Elemental crystals and their density and volume per atom

This table lists density and volume per atom for 9 elemental crystals, all calculated with LDA in the unnamed plane-wave code.

```
crystal	structure	density (g/cm³)	volume per atom (Å³)
W	P6_3/mmc	19.4	15.73
Mg	Pm-3n	1.8	22.09
Te	Pm-3m	6.9	30.74
Ge	R-3m	5.4	22.14
Ni	bcc	9.7	10.07
Si	bcc	3.3	14.09
B	P6/mmm	2.8	6.45
Si	I4_1/amd	3.2	14.79
Cd	R-3m	9.3	20.16
```

As far as this table goes, density and volume per atom look unrelated. The rule to keep in mind: take the mean atomic mass in u, divide by the volume per atom in Å³, and multiply by 1.6605. That gives the density in g/cm³. Keep in mind that volumes from LDA are usually a little smaller than measured ones, which makes the densities a little too high.